This table collects calculated maximum zone-centre phonon frequency without LO shift and formation energy for 11 crystals of space group I-42m, obtained with PBE in VASP 6.6.1.

| crystal | max. phonon at Γ, no LO shift (cm⁻¹) | formation energy (eV/atom) |
|---|---|---|
| In4As3P | 287.04 | -0.2376 |
| KTaAg2S4 | 418.51 | -0.7206 |
| Li3PSe4 | 414.28 | -0.7715 |
| ScZn2CuSe4 | 271.29 | -0.8257 |
| Ca2GaCuSe4 | 230.66 | -1.0420 |
| Cs3NbO8 | 880.07 | -1.4366 |
| Be3HgO4 | 670.49 | -1.8543 |
| MgBe3O4 | 786.24 | -2.6375 |
| SrTi2SnO6 | 770.98 | -2.6915 |
| SrTi2PbO6 | 774.02 | -2.7328 |
| LuScAl2O6 | 830.87 | -3.1783 |

The maximum zone-centre phonon frequency without LO shift tends to fall as the formation energy rises across the table. KTaAg2S4 and Ca2GaCuSe4 are one exception to this tendency: KTaAg2S4 has the higher formation energy (-0.7206 eV/atom against -1.0420 eV/atom), yet its maximum zone-centre phonon frequency without LO shift is higher (418.51 cm⁻¹ against 230.66 cm⁻¹). The values of formation energy span from -0.2376 eV/atom for In4As3P down to -3.1783 eV/atom for LuScAl2O6. The mean formation energy is -2.4218 eV/atom for the 6 crystals that contain oxygen and -0.7195 eV/atom for the others. A calculated result does not prove that a crystal can be made. Some of the crystals in this set exist only on paper.